Calculated basal-plane lattice thermal conductivity at 300 K and effective hole mass of crystals of space group R3m that contain sulfur

The table below contains 9 crystals of space group R3m that contain sulfur, together with their basal-plane lattice thermal conductivity at 300 K and effective hole mass as calculated in the unnamed plane-wave code with r2SCAN.

```
crystal     basal-plane lattice thermal conductivity at 300 K (W/(m K))  hole mass (mₑ)
Zn3CdSeS3                                                         11.14            0.41
Al4CdAs4S                                                         25.65            0.33
Mg2Cd2TeS3                                                         6.11            0.35
Zn5Cd2S7                                                          10.09            0.61
Zn2CdHgS4                                                          2.09            0.41
Zn5Te2Se2S                                                         9.95            0.27
Cd5Te2Se2S                                                         4.19            0.23
Zn5TeSeS3                                                         11.35            0.32
Cd5Se4S                                                            6.96            0.27
```

The basal-plane lattice thermal conductivity at 300 K is highest for Al4CdAs4S, at 25.65 W/(m K), and lowest for Zn2CdHgS4, at 2.09 W/(m K). There is no clear tendency linking the basal-plane lattice thermal conductivity at 300 K to the effective hole mass here.